## Calculated density and lattice parameter a of crystals with the rutile structure

The density and lattice parameter a reported here for 15 crystals with the rutile structure are calculated values. I obtained them with SevenNet-l3i5, as implemented in SevenNet, and list them in the table. The mean atomic mass is given for reference and comes from the chemical formula, not from any calculation.

| crystal | density (g/cm³) | a (Å) | mean atomic mass (u) |
|---|---|---|---|
| RuPb2 | 10.85 | 6.8315 | 171.8 |
| RuSn2 | 7.76 | 6.5840 | 112.8 |
| CaCl2 | 2.10 | 6.4847 | 37.0 |
| TiS2 | 3.11 | 5.9012 | 37.3 |
| VS2 | 3.69 | 5.6291 | 38.4 |
| Zr2N | 6.65 | 5.4417 | 65.5 |
| CaF2 | 2.64 | 5.2332 | 26.0 |
| CdF2 | 5.18 | 5.2059 | 50.1 |
| PdF2 | 5.63 | 5.0272 | 48.1 |
| NbO2 | 5.65 | 5.0114 | 41.6 |
| MnF2 | 3.73 | 4.9715 | 31.0 |
| HfO2 | 9.16 | 4.8639 | 70.2 |
| TiO2 | 4.13 | 4.6495 | 26.6 |
| RhO2 | 6.89 | 4.5585 | 45.0 |
| RuO2 | 6.82 | 4.5437 | 44.4 |

Knowing the lattice parameter a of a crystal here gives no clear indication of its mean atomic mass.